The table below collects the ionisation energy, minimum direct gap and electron affinity for 14 films that contain gallium. Every value comes from an HSE06 calculation carried out in the unnamed code. Structural relaxation was done in a separate, earlier step with r2SCAN, and the values here were computed on the resulting structures.

| crystal | crystal structure | film | ionisation energy (eV) | minimum direct gap (eV) | electron affinity (eV) |
|---|---|---|---|---|---|
| Ga3InSb2As2(11-20) | P3m1 | 10.7 Å | 5.02 | 1.182 | 3.834 |
| Ga2InB2Sb5(11-20) | R3m | 4.1 Å | 5.42 | 1.745 | 3.778 |
| GaInAs2(11-20) | R3m | 8.3 Å | 5.33 | 1.695 | 3.636 |
| GaAlN2(11-20) | R3m | 9.4 Å | 6.32 | 3.404 | 3.040 |
| MgGa2SiN4(100) | I-42m | 11.4 Å | 6.59 | 1.072 | 5.523 |
| Al3GaP2N2(11-20) | P3m1 | 7.0 Å | 5.79 | 2.325 | 3.468 |
| Ga2In3As3P2(11-20) | R3m | 8.2 Å | 5.46 | 1.833 | 3.649 |
| ScGaCu2O4(11-20) | P-3m1 | 6.2 Å | 5.13 | 2.463 | 2.701 |
| Ga4CdBi4S(010) | R3m | 4.4 Å | 4.87 | 1.777 | 3.457 |
| GaIn5N6(10-10) | P31m | 10.4 Å | 5.69 | 1.284 | 4.420 |
| Sc2GaN3(100) | Cmc2_1 | 10.7 Å | 3.45 | 1.886 | 1.568 |
| AlGa2In2Sb5(11-20) | R3m | 9.0 Å | 4.97 | 1.527 | 3.711 |
| GaIn3P4(010) | Cm | 10.2 Å | 5.64 | 1.981 | 3.907 |
| Ga2AgAsSe2(100) | I-4m2 | 4.0 Å | 4.86 | 0.939 | 3.922 |

The minimum direct gap is largest for GaAlN2(11-20), with 3.404 eV, and smallest for Ga2AgAsSe2(100), with 0.939 eV. The electron affinities and minimum direct gaps in the table broadly move in opposite directions, so that a crystal with a larger electron affinity usually has a smaller minimum direct gap. An example that runs the other way is GaIn3P4(010), whose electron affinity of 3.907 eV is larger than the 3.636 eV of GaInAs2(11-20), while its minimum direct gap, 1.981 eV, is larger than the 1.695 eV found for GaInAs2(11-20).